Calculated change in volume per atom and distance to the site's neighbours of point defects in crystals that contain cadmium

The table below lists the change in volume per atom and distance to the site's neighbours of 7 point defects in crystals that contain cadmium, all calculated with PET-MAD-S 1.6 in UPET.

| crystal | crystal structure | defect | change in volume (%) | mean distance to neighbours (Å) |
|---|---|---|---|---|
| Cd3Se2S | Cm | 12.5% Br | 1.1 | 2.89 |
| Cd2SeS | R-3m | 14.3% Cl | 0.6 | 2.92 |
| Cd2AsCl | R3m | 12.5% S, +2.4% biaxial strain in the (0001) plane | -0.7 | 2.63 |
| Cd | hcp | Au-doped, cell of 36 atoms | -1.1 | 3.09 |
| CdHgTeS | Pmm2 | As-doped, cell of 32 atoms | -1.5 | 2.56 |
| CdPbTeSe | R3m | 25% Au, −0.5% biaxial strain in the (0001) plane | -1.6 | 2.94 |
| CdSiP2 | I-42d | 6.25% B | -1.3 | 2.03 |

- Of the crystals in the table, Au-doped Cd has the largest distance to the site's neighbours, at 3.09 Å, and CdSiP2 with 6.25% B has the smallest, at 2.03 Å.
- There is no clear link between the distance to the site's neighbours and the change in volume per atom among these crystals.
- Although Cd2SeS with 14.3% Cl and CdPbTeSe with 25% Au are almost level in distance to the site's neighbours (2.92 Å against 2.94 Å), the change in volume per atom of Cd2SeS with 14.3% Cl is 0.6 % and that of CdPbTeSe with 25% Au is -1.6 %.
- The 3 crystals that contain selenium have a mean distance to the site's neighbours of 2.92 Å, while the rest have a mean of 2.58 Å.